Overview of the volume per atom and density of crystals that contain tellurium

I computed the volume per atom and density of 14 crystals that contain tellurium at the LDA level with the unnamed code, and the table below summarizes the values. Note on the mean atomic mass: it follows from the formula and does not depend on the calculations.

```
crystal                volume per atom (Å³)  mean atomic mass (u)  density (g/cm³)
Rb2TeBrCl5 (I4mm)                     27.68                    62             3.70
P4Te3 (R-3m)                          21.20                    72             5.67
NaAlTe2 (Amm2)                        27.07                    76             4.68
Rb2TeBr5Cl (I4mm)                     30.74                    82             4.40
Te2S (Fmmm)                           28.36                    96             5.61
ZnCd2Te2S (Imm2)                      27.60                    96             5.79
Y4Te4SeS (Imm2)                       32.78                    98             4.95
Ba2Ge2Te3Se3 (Cm)                     28.97                   104             5.96
As2Te3 (C2/m)                         26.80                   107             6.60
ZnCdTe2 (P-4m2)                       29.81                   108             6.03
InMo3Te3 (P6_3/m)                     23.82                   112             7.82
GaAuTeSe (I2_12_12_1)                 25.99                   118             7.56
Hg8Te2Se3S3 (P3m1)                    27.87                   137             8.17
PdPt3Te8 (R-3)                        23.32                   143            10.16
```

PdPt3Te8 has the highest density in the table, at 10.16 g/cm³, while the lowest density, 3.70 g/cm³, belongs to Rb2TeBrCl5. The mean atomic mass and the density mostly rise together in this table: a higher mean atomic mass usually goes with a higher density. For Rb2TeBr5Cl and P4Te3, the trend is reversed: Rb2TeBr5Cl has the higher mean atomic mass of the two (82 u and 72 u), but the density of Rb2TeBr5Cl (4.40 g/cm³) is lower than that of P4Te3 (5.67 g/cm³). Each atom of Rb2TeBr5Cl takes up more room than an atom of P4Te3 (30.74 Å³ against 21.20 Å³). That is why Rb2TeBr5Cl is the less dense crystal, despite its heavier atoms.